In this example we look at 7 sheets that contain germanium. For each of them the table gives the electron affinity, band gap and energy above the bulk, all calculated with rev-vdW-DF2 using VASP 6.6.1.

```
crystal             form  electron affinity (eV)  band gap (eV)  energy above the bulk (J/m²)
GeH             3 layers                   4.228            0.8                           0.2
CrGeTe3         2 layers                   4.856            0.3                           0.3
GeSnSb4Te8  single layer                   4.384            0.5                           0.4
La2GeI2         3 layers                   4.633            0.4                           0.2
GeSnTeSe        4 layers                   4.213            0.6                           0.5
Ge3Sb2O9        2 layers                   2.561            3.2                           0.7
GePbO2      single layer                   2.465            2.4                           0.3
```

In most cases, the crystal with the larger electron affinity of a pair is also the one whose band gap is smaller, so one property tends to fall as the other rises. An exception can be found in GeH and GeSnTeSe. With 4.228 eV, GeH has a larger electron affinity than GeSnTeSe with 4.213 eV, yet its band gap (0.8 eV) is larger than the band gap of GeSnTeSe (0.6 eV). Of all the crystals listed, Ge3Sb2O9 has the largest band gap (3.2 eV) and CrGeTe3 the smallest (0.3 eV). Among the crystals listed, 3 contain tellurium. Their band gap averages 0.5 eV, compared with 1.7 eV for the others.